Results for crystals that contain ruthenium: density of states near the Fermi level, minimum optical phonon frequency and net spin moment per atom

We report the calculated density of states near the Fermi level, minimum optical phonon frequency and net spin moment per atom of 8 crystals that contain ruthenium. All values come from PBE runs in the unnamed code.

| crystal | DOS within 0.2 eV of the Fermi level (states/eV per atom) | min. optical phonon at Γ (cm⁻¹) | net moment per atom (μB) |
|---|---|---|---|
| La2AlRuO6 (I4/m) | 0.44 | -105 | 0.10 |
| TiRuO4 (Cmmm) | 0.55 | -100 | 0.22 |
| TiRuPb2O6 (P4/mmm) | 0.36 | -86 | 0.08 |
| Sr2RuSnO6 (I4/m) | 0.39 | -65 | 0.20 |
| Sr2ZrRuO6 (I4/m) | 0.27 | -47 | 0.20 |
| Sr2HfRuO6 (I4/m) | 0.28 | -45 | 0.20 |
| Sc2Fe3Ru3C2 (P-4m2) | 0.91 | 115 | 0.23 |
| Co2NiRu3 (P4/mmm) | 1.51 | 137 | 0.61 |

A larger net spin moment per atom mostly goes with a higher density of states near the Fermi level. Sr2ZrRuO6 departs from this trend: its net spin moment per atom of 0.20 μB exceeds the 0.10 μB of La2AlRuO6, yet its density of states near the Fermi level of 0.27 states/eV per atom is lower than the 0.44 states/eV per atom of La2AlRuO6. Averaged over the 3 crystals that contain strontium, the density of states near the Fermi level is 0.31 states/eV per atom. The remaining crystals average 0.75 states/eV per atom.

Imaginary phonon frequencies are listed as negative values. Their presence means the structure is not stable in this form.